This entry collects gap between filled and empty levels, outward shift of the neighbours and maximum shift of a host atom of 10 point defects in crystals that contain molybdenum. We calculated everything with GFN1-xTB, using tblite 0.8.0.

| crystal | crystal structure | defect | gap between filled and empty levels (eV) | mean outward shift of neighbours (Å) | max. shift of a host atom (Å) |
|---|---|---|---|---|---|
| WMoSe3S | P3m1 | Mo vacancy, cell of 23 atoms | 0.00 | −0.22 | 0.38 |
| WMoSeS3 | P3m1 | S-on-Mo antisite (next to 6 S), cell of 36 atoms | 0.00 | −0.01 | 0.33 |
| W3MoSe7S | P3m1 | W vacancy (site 3 of 3), cell of 35 atoms | 0.00 | 0.03 | 0.13 |
| WMoSe4 | P-6m2 | Se-on-Mo antisite, −1.2% biaxial strain in the (0001) plane, cell of 24 atoms | 0.02 | −0.09 | 0.13 |
| W3MoS8 | Pmm2 | S vacancy (site 4 of 4), cell of 23 atoms | 0.25 | −0.06 | 0.07 |
| W2Mo2Se5S3 | Pm | S vacancy (site 1 of 3), cell of 23 atoms | 0.49 | −0.09 | 0.20 |
| Mo3Se2S4 | – | Se vacancy, sheet, cell of 35 atoms | 0.91 | −0.09 | 0.25 |
| WMoSe2S2 | P3m1 | Mo-on-W antisite, cell of 24 atoms | 1.16 | 0.03 | 0.03 |
| MoSeS | P6_3mc | Se-on-S antisite, +1.5% biaxial strain in the (0001) plane, cell of 24 atoms | 1.17 | 0.02 | 0.02 |
| WMoS4 | – | W-on-Mo antisite, sheet, cell of 36 atoms | 1.69 | −0.03 | 0.03 |

The maximum shift of a host atom runs from 0.02 Å for the Se-on-S antisite in MoSeS up to 0.38 Å for the Mo vacancy in WMoSe3S. Gap between filled and empty levels and maximum shift of a host atom tend to move in opposite directions here: where the gap between filled and empty levels is larger, the maximum shift of a host atom is mostly smaller. The Se vacancy in Mo3Se2S4 and the W vacancy in W3MoSe7S don't fit this. The gap between filled and empty levels of the Se vacancy in Mo3Se2S4 is larger (0.91 eV vs. 0.00 eV), but its maximum shift of a host atom of 0.25 Å is larger than the 0.13 Å of the W vacancy in W3MoSe7S.